Point defects in crystals that contain sulfur: distance to the site's neighbours, maximum gap near the Fermi level and change in volume per atom

This table covers 14 point defects in crystals that contain sulfur. Its columns hold the distance to the site's neighbours, maximum gap near the Fermi level and change in volume per atom, which we obtain from r2SCAN calculations in VASP.

\begin{tabular}{lrrrrr}
\hline
crystal & crystal structure & defect & mean distance to neighbours (Å) & max. gap near the Fermi level (eV) & change in volume (\%) \\
\hline
ZnS & P6\_3mc & Be-doped, cell of 36 atoms & 2.1557 & 2.86 & -1.5 \\
CdS & zinc blende & Be-doped, cell of 32 atoms & 2.1697 & 1.65 & -3.5 \\
MgCd3Se2S2 & Cmm2 & In-doped, cell of 32 atoms & 2.6071 & 1.46 & 1.8 \\
TiSn3S8 & R-3m & Br-doped, cell of 24 atoms & 2.8535 & 0.98 & 2.0 \\
TlBS3 & P2\_1/c & 12.5\% Si & 3.1420 & 0.98 & 0.5 \\
Zn3TeSeS & P3m1 & I-doped, cell of 36 atoms & 2.8243 & 0.98 & 3.3 \\
MgZnCd2S4 & Pm & 25\% Cl & 2.6925 & 0.96 & 1.7 \\
Cd3SeS2 & P3m1 & 16.7\% As & 2.5897 & 0.83 & -0.1 \\
InAgS2 & I-42d & Mg-doped, cell of 32 atoms & 2.4831 & 0.83 & 0.7 \\
CuCSN & R3m & 12.5\% Co & 1.8925 & 0.81 & -0.4 \\
Cd4TeSeS2 & Pmm2 & Cl-doped, cell of 32 atoms & 2.8023 & 0.72 & 1.2 \\
RhSbS & P2\_13 & 25\% Cl & 2.6083 & 0.71 & 2.8 \\
PtS & P4\_2/mmc & Fe-doped, cell of 32 atoms & 2.2856 & 0.42 & -0.3 \\
Pb2SeS & P4/nmm & 25\% P & 2.9931 & 0.30 & -1.1 \\
\hline
\end{tabular}

Across the table, the distance to the site's neighbours and the maximum gap near the Fermi level vary without a clear pattern between them. Splitting the table, we find a mean maximum gap near the Fermi level of 1.60 eV among the 3 crystals that contain zinc and 0.88 eV among the remaining ones.